We report the densities of states near the Fermi level of 10 crystals that contain iron, calculated at the TPSS level with VASP 6.6.1. Prior to these calculations, all structures were relaxed using PBEsol. The column for mean atomic mass is taken from the formula and is not a result of the calculations. Whether all of these crystals can actually be prepared is not addressed by calculations of this type, and several exist only in theory.

| crystal | DOS within 0.2 eV of the Fermi level (states/eV per atom) | mean atomic mass (u) |
|---|---|---|
| Fe2Pd3Pt3 (P4mm) | 0.937 | 127.0 |
| Y2FeRuSi2 (P-4m2) | 0.796 | 65.1 |
| Fe2Co2Ni (R3m) | 0.896 | 57.6 |
| FeCo (R-3m) | 0.962 | 57.4 |
| FeNi (WC type) | 0.830 | 57.3 |
| FeHSe2 (Cmcm) | 0.588 | 53.7 |
| CrAl2FeGe2 (P-4m2) | 0.383 | 51.2 |
| Li2Fe2AsP (P4mm) | 0.560 | 38.6 |
| LiFeP (P4/nmm) | 0.512 | 31.3 |
| FeHO2 (Pmn2_1) | 0.244 | 22.2 |

Of the crystals considered, FeCo has the highest density of states near the Fermi level, at 0.962 states/eV per atom, whereas FeHO2 has the lowest, at 0.244 states/eV per atom. On the whole, the data show a positive tendency, with a higher mean atomic mass mostly found alongside a higher density of states near the Fermi level. FeCo and Y2FeRuSi2 run counter to this tendency. The density of states near the Fermi level of FeCo (0.962 states/eV per atom) exceeds that of Y2FeRuSi2 (0.796 states/eV per atom), whereas the mean atomic mass of FeCo (57.4 u) is lower than that of Y2FeRuSi2 (65.1 u).